**Computed work function, density of states near the Fermi level and maximum atomic spin moment of films with (110) faces**

The following table holds the work function, density of states near the Fermi level and maximum atomic spin moment of 7 films with (110) faces. All values come from calculations with WC in SIESTA 5.4.2. Before these calculations, we relax the crystal structures with PBEsol.

| crystal | crystal structure | film | work function (eV) | DOS within 0.2 eV of the Fermi level (states/eV per atom) | max. spin moment of an atom (μB) |
|---|---|---|---|---|---|
| NiPt(110) | P4/mmm | 7.6 Å | 5.26 | 1.61 | 0.79 |
| Fe2PdPt(110) | Pmmm | 6.5 Å | 4.86 | 0.83 | 3.10 |
| Fe2CoNi(110) | P4/mmm | 6.1 Å | 4.77 | 0.90 | 2.98 |
| CoNi3B2(110) | Fmm2 | 7.2 Å | 4.67 | 0.89 | 1.05 |
| CoNi(110) | P4/mmm | 10.3 Å | 4.62 | 1.26 | 1.91 |
| MnNi(110) | CsCl type | 12.2 Å | 4.50 | 0.61 | 3.76 |
| V2FeRu(110) | P4/mmm | 4.1 Å | 4.35 | 0.87 | 0.85 |

Sorting by density of states near the Fermi level, we find that the maximum atomic spin moment mostly falls as the density of states near the Fermi level rises. Fe2CoNi(110) departs from this tendency. Its density of states near the Fermi level is higher than that of V2FeRu(110) (0.90 states/eV per atom against 0.87 states/eV per atom), but its maximum atomic spin moment is larger (2.98 μB against 0.85 μB). The density of states near the Fermi level spans from 0.61 states/eV per atom for MnNi(110) to 1.61 states/eV per atom for NiPt(110).